The table below lists the bulk modulus, c-axis lattice thermal conductivity at 300 K, mean nearest-neighbour distance and heat capacity at 300 K of 7 crystals of three elements, calculated with PBEsol in VASP 6.6.1.

```
crystal,structure,bulk modulus (GPa),c-axis lattice thermal conductivity at 300 K (W/(m K)),mean nearest-neighbour distance (Å),isobaric heat capacity at 300 K (J/(K·mol of atoms))
NaPN2,I-42d,133.99,14.3,1.83,16
TiSiC2,P-4m2,189.25,48.6,1.94,16
GaB2Sb3,P3m1,78.03,16.8,2.35,21
Zn2CdS3,I-4m2,71.94,10.4,2.36,23
Al3InP4,I-42m,81.75,22.9,2.39,21
KYO2,R-3m,87.97,4.2,2.41,22
KLiSe,P4/nmm,26.22,2.1,2.85,24
```

At the top of the bulk modulus range sits TiSiC2 with 189.25 GPa. At the bottom is KLiSe with 26.22 GPa. Bulk modulus and heat capacity at 300 K tend to move in opposite directions here, with some exceptions. Against the tendency, KYO2 shows a higher bulk modulus than GaB2Sb3 (87.97 GPa vs. 78.03 GPa), while its heat capacity at 300 K is higher (22 J/(K·mol of atoms) vs. 21 J/(K·mol of atoms)).